The table lists 11 point defects in crystals that contain silicon. For each, it gives the density of states near the Fermi level, outward shift of the neighbours, defect formation energy and maximum shift of a host atom. The values were calculated with PBEsol in VASP.

| crystal | crystal structure | defect | DOS within 0.4 eV of the Fermi level (states/eV per atom) | mean outward shift of neighbours (Å) | defect formation energy (eV) | max. shift of a host atom (Å) |
|---|---|---|---|---|---|---|
| Ti2TaNbSi8 | Cm | Si vacancy (site 5 of 6), cell of 23 atoms | 0.30 | -0.073 | 0.0 | 0.274 |
| Be4NiSi | F-43m | Be-on-Ni antisite, cell of 24 atoms | 0.24 | 0.008 | 2.2 | 0.052 |
| W2Mo2Si5Ge3 | Pm | Mo vacancy (next to 5 Ge and 5 Si), cell of 23 atoms | 0.17 | -0.054 | 3.0 | 0.113 |
| Si2GeC | R3m | C-on-Si antisite (next to 1 C), cell of 28 atoms | 0.09 | -0.322 | 0.0 | 0.331 |
| PdPt3Si2 | Amm2 | Pd vacancy (site 1 of 2), cell of 35 atoms | 0.20 | -0.013 | 1.2 | 0.099 |
| WSiC2 | P3m1 | C vacancy (next to 4 W), cell of 31 atoms | 0.30 | -0.276 | 0.0 | 0.302 |
| ZrTiSi2 | Pmc2_1 | Zr vacancy, cell of 31 atoms | 0.47 | -0.129 | 3.8 | 0.171 |
| Hf2Si2PI | P4mm | Si-on-P antisite, cell of 24 atoms | 0.30 | 0.041 | 1.5 | 0.064 |
| PdPtSi | I-4m2 | Si-on-Pt antisite, +3% biaxial strain in the (001) plane, cell of 24 atoms | 0.43 | -0.001 | 2.0 | 0.083 |
| Pt2Si3 | P6_3/mmc | Pt-on-Si antisite (6-fold site), cell of 30 atoms | 0.31 | 0.098 | 1.9 | 0.101 |
| SiSn | R3m | Si-on-Sn antisite (site 3 of 5), cell of 30 atoms | 0.11 | -0.180 | 0.1 | 0.218 |

- The outward shift of the neighbours ranged from -0.322 Å for the C-on-Si antisite in Si2GeC to 0.098 Å for the Pt-on-Si antisite in Pt2Si3.
- A larger maximum shift of a host atom generally went with a smaller outward shift of the neighbours. This was a tendency, not a strict rule.
- Compare the Pt-on-Si antisite in Pt2Si3 with the Be-on-Ni antisite in Be4NiSi. The maximum shift of a host atom of the Pt-on-Si antisite in Pt2Si3 was 0.101 Å, that of the Be-on-Ni antisite in Be4NiSi was 0.052 Å. The outward shift of the neighbours came to 0.098 Å and 0.008 Å. So the outward shift of the neighbours of the Pt-on-Si antisite in Pt2Si3 was larger, against the tendency.
- The 3 crystals that contain platinum had a mean outward shift of the neighbours of 0.028 Å. The others averaged -0.123 Å.

The defect energies were for neutral defects, with atoms exchanged with the pure elements.